Values for minimum direct gaps of 11 crystals that contain gallium come from LDA calculations run in Elk. All structures had been relaxed with PBEsol before these runs. Only the mean atomic mass is not a calculated value. It follows from the formula.

```
crystal,structure,minimum direct gap (eV),mean atomic mass (u)
AlGa2Sb3,I-4m2,0.220,88.6
GaAs,zinc blende,0.242,72.3
GaIn3P4,P-43m,0.651,67.3
AlGa2As3,I-4m2,0.680,65.2
AlGaAsP,Pmm2,1.277,50.7
GaAlP2,P3m1,1.476,39.7
YScGaN3,P3m1,1.698,40.9
Sc2GaN3,P-3m1,1.901,33.6
GaN,wurtzite,1.942,41.9
GaAlN2,R-3m,2.680,31.2
GaAlN2,P3m1,2.881,31.2
```

GaAlN2 (P3m1) tops the table in minimum direct gap with 2.881 eV, while AlGa2Sb3 sits at the bottom with 0.220 eV. A higher mean atomic mass usually goes with a smaller minimum direct gap. One exception is GaN. Its mean atomic mass is higher than that of GaAlP2 (41.9 u vs 39.7 u), but its minimum direct gap is larger (1.942 eV vs 1.476 eV). The 5 crystals that contain nitrogen have a mean minimum direct gap of 2.220 eV, the others 0.758 eV.